### Crystals that contain cadmium: mean nearest-neighbour distance and minimum direct gap

Each of the 7 crystals that contain cadmium in the table has its mean nearest-neighbour distance and minimum direct gap listed, as calculated with AM05+U in VASP.

| crystal | structure | mean nearest-neighbour distance (Å) | minimum direct gap (eV) |
|---|---|---|---|
| Zn2CdS3 | P3m1 | 2.323 | 1.77 |
| Zn3CdSe2S2 | P3m1 | 2.371 | 1.59 |
| Zn2Cd2SeS3 | P3m1 | 2.407 | 1.44 |
| Zn2CdSe3 | P3m1 | 2.450 | 1.03 |
| CdSe | zinc blende | 2.647 | 0.56 |
| Zn2CdTe3 | P3m1 | 2.649 | 1.06 |
| Cd5Te3Se2 | I-4m2 | 2.730 | 0.51 |

- Crystals with a larger mean nearest-neighbour distance mostly have a smaller minimum direct gap.
- Zn2CdTe3 and Zn2CdSe3 go against this. The mean nearest-neighbour distance is 2.649 Å for Zn2CdTe3 and 2.450 Å for Zn2CdSe3, while the minimum direct gap is 1.06 eV for Zn2CdTe3 and 1.03 eV for Zn2CdSe3, so Zn2CdTe3 has the larger minimum direct gap despite its larger mean nearest-neighbour distance.
- Cd5Te3Se2 tops the table in mean nearest-neighbour distance with 2.730 Å, while Zn2CdS3 comes last with 2.323 Å.
- Replacing one element by its heavier group neighbours, as in Zn2CdS3 2.323 Å, Zn2CdSe3 2.450 Å, Zn2CdTe3 2.649 Å, increases the mean nearest-neighbour distance each time.